The following minimum direct gap, mean nearest-neighbour distance and formation energy of 11 crystals that contain nitrogen come from calculations I ran in the unnamed plane-wave code with HSE06. The mean atomic mass column comes from the formula alone, not from the calculations.

| crystal | structure | mean atomic mass (u) | minimum direct gap (eV) | mean nearest-neighbour distance (Å) | formation energy (eV/atom) |
|---|---|---|---|---|---|
| MgZn3C4N8 | R-3m | 23.8 | 3.91 | 1.4631 | -0.1768 |
| HfZnN2 | P3m1 | 68.0 | 3.68 | 2.0343 | -1.0570 |
| MnN | zinc blende | 34.5 | 0.40 | 1.8273 | 0.5682 |
| CdCN2 | R-3m | 38.1 | 3.68 | 1.5127 | 0.0744 |
| MgCN2 | R-3m | 16.1 | 5.87 | 1.4650 | -0.6425 |
| AlIn3N4 | P-43m | 53.4 | 1.57 | 2.0062 | -0.2669 |
| Ga3AsN2 | Cmc2_1 | 52.0 | 2.32 | 2.0498 | -0.3405 |
| Lu3Si5N9O | Pbcm | 44.9 | 4.51 | 1.8036 | -1.6292 |
| Si3N4 | P6_3/m | 20.0 | 6.02 | 1.7303 | -1.1865 |
| La2SeNF | C2/m | 78.0 | 3.27 | 2.5335 | -2.5907 |
| Ga3In2N5 | R3m | 50.9 | 1.29 | 1.9900 | -0.2173 |

I find the largest value of mean nearest-neighbour distance for La2SeNF, 2.5335 Å, and the smallest for MgZn3C4N8, 1.4631 Å. Where the mean nearest-neighbour distance is larger, the mean atomic mass tends to be higher too. MnN and CdCN2 go against this: MnN has the larger mean nearest-neighbour distance of the two (1.8273 Å against 1.5127 Å), yet its mean atomic mass is lower (34.5 u against 38.1 u).